The table below gives the band gap, volume per atom and density of 7 crystals that contain germanium. All values were obtained from MS2 calculations carried out in VASP.

| crystal | band gap (eV) | volume per atom (Å³) | density (g/cm³) |
|---|---|---|---|
| Ca2Ge (antifluorite) | 0.694 | 30.63 | 2.8 |
| Si3Ge (Pmc2_1) | 0.663 | 20.45 | 3.2 |
| SiGe (P-3m1) | 0.640 | 21.40 | 3.9 |
| GeSnO3 (cubic perovskite) | 1.882 | 12.84 | 6.2 |
| TiNbSiGe (Pmm2) | 0.000 | 15.75 | 6.4 |
| Ge4SnPb4C (R3m) | 0.000 | 28.45 | 7.3 |
| Nb2W2Si3Ge (Pmm2) | 0.000 | 15.37 | 9.6 |

Crystals with a higher density generally have a smaller band gap. This tendency is not without exceptions. GeSnO3 has a higher density than Si3Ge (6.2 g/cm³ against 3.2 g/cm³), yet its band gap is larger (1.882 eV against 0.663 eV).